The density and volume per atom of crystals with the cubic Laves structure that contain gallium from calculations

In this section we compare 8 crystals with the cubic Laves structure that contain gallium. With PBE in the unnamed code, we calculate their density and volume per atom, which the table lists. We obtain the mean atomic mass from the formula, not from the calculations.

| crystal | density (g/cm³) | mean atomic mass (u) | volume per atom (Å³) |
|---|---|---|---|
| GaIr2 | 15.14 | 151.4 | 16.6 |
| Ga2Pt | 11.29 | 111.5 | 16.4 |
| CsGa2 | 5.05 | 90.8 | 29.8 |
| Ga2I | 5.38 | 88.8 | 27.4 |
| Ga2Mo | 8.66 | 78.5 | 15.1 |
| GaSe2 | 5.27 | 75.9 | 23.9 |
| Zn2Ga | 6.53 | 66.8 | 17.0 |
| LiGa2 | 4.41 | 48.8 | 18.4 |

At 29.8 Å³, the volume per atom of CsGa2 is the largest volume per atom in the table. The smallest volume per atom belongs to Ga2Mo, with 15.1 Å³. As a rule, the table shows a smaller volume per atom for crystals whose density is higher.

Compared with Ga2Mo, GaIr2 goes against the trend. It has a higher density, 15.14 g/cm³ instead of 8.66 g/cm³, and still its volume per atom of 16.6 Å³ is larger than the 15.1 Å³ of Ga2Mo. Although its atoms take up more room, GaIr2 is denser than Ga2Mo because its mean atomic mass is higher (151.4 u compared with 78.5 u). Density equals mean atomic mass over volume per atom, so this difference decides the result. We find a further exception in Ga2I and LiGa2. Although Ga2I has the higher density (5.38 g/cm³ for Ga2I, 4.41 g/cm³ for LiGa2), its volume per atom of 27.4 Å³ is larger than the 18.4 Å³ of LiGa2. The mean atomic mass explains the result. It is 88.8 u for Ga2I and 48.8 u for LiGa2. Density is this mass divided by the volume per atom, so the heavier atoms of Ga2I make it the denser crystal even though its volume per atom is larger.